## Calculated mean nearest-neighbour distance, density of states near the Fermi level and density of crystals of three elements

For 8 crystals of three elements, mean nearest-neighbour distance, density of states near the Fermi level and density were calculated with vdW-DF3-opt2 using Quantum ESPRESSO 7.5. The results are given below.

```
crystal                    mean nearest-neighbour distance (Å)  DOS within 0.2 eV of the Fermi level (states/eV per atom)  density (g/cm³)
Ca2Ti2O5 (P4/mmm)                                        2.092                                                       0.36              3.9
Sr2Ti2O5 (P4/mmm)                                        2.122                                                       0.41              5.0
Ti2Pb2O5 (P4/mmm)                                        2.137                                                       0.34              7.9
Zr4CN3 (Cmmm)                                            2.296                                                       0.30              7.1
Y3MgO (Pm-3m)                                            2.598                                                       0.66              4.6
ZrMoSi (Fmmm)                                            2.617                                                       0.76              7.3
KNbSe3 (cubic perovskite)                                2.751                                                       0.50              4.7
AlPbTe3 (P-31m)                                          2.851                                                       0.69              6.5
```

The highest density of states near the Fermi level in the table belongs to ZrMoSi (0.76 states/eV per atom), the lowest to Zr4CN3 (0.30 states/eV per atom). A higher density of states near the Fermi level mostly goes with a larger mean nearest-neighbour distance in this table. Compared with Zr4CN3, Ca2Ti2O5 has a higher density of states near the Fermi level (0.36 states/eV per atom against 0.30 states/eV per atom) but a smaller mean nearest-neighbour distance (2.092 Å against 2.296 Å), contrary to the tendency. Separating the 3 crystals that contain titanium from the others gives mean densities of states near the Fermi level of 0.37 states/eV per atom and 0.58 states/eV per atom, respectively.